## Sheets that contain selenium: electron affinity, ionisation energy and band gap

The following table contains the electron affinity, ionisation energy and band gap of 9 sheets that contain selenium. None of the values are measured. They were obtained from calculations with PBE in PySCF. Before these calculations, the structures had been relaxed with PBE+D3(BJ).

```
crystal            form  electron affinity (eV)  ionisation energy (eV)  band gap (eV)
Hf3SeS5    single layer                     5.2                   6.368            1.2
ZrHfSe4    single layer                     5.2                   5.632            0.4
In2SeS         4 layers                     4.8                   5.623            0.8
Mo2Se3S        2 layers                     4.1                   5.302            1.2
WMoSe4     single layer                     3.6                   5.195            1.5
BiSbTe2Se      2 layers                     4.5                   4.985            0.5
MoSe2          3 layers                     4.0                   4.965            0.9
WSe2           4 layers                     3.7                   4.736            1.0
PtSe2          2 layers                     4.4                   4.708            0.3
```

The mean electron affinity is 3.9 eV among the 3 crystals that contain molybdenum and 4.6 eV among those that do not. The ionisation energy and the electron affinity tend to rise together: most crystals with a higher ionisation energy also have a larger electron affinity. Not every pair follows this rule. With 5.195 eV against 4.708 eV, WMoSe4 has a higher ionisation energy than PtSe2, but its electron affinity is smaller: 3.6 eV compared with 4.4 eV. The same kind of departure appears when Mo2Se3S is compared with BiSbTe2Se. At 5.302 eV, the ionisation energy of Mo2Se3S is higher than that of BiSbTe2Se, which is 4.985 eV, but the electron affinity of Mo2Se3S, at 4.1 eV, is smaller than the value of 4.5 eV for BiSbTe2Se.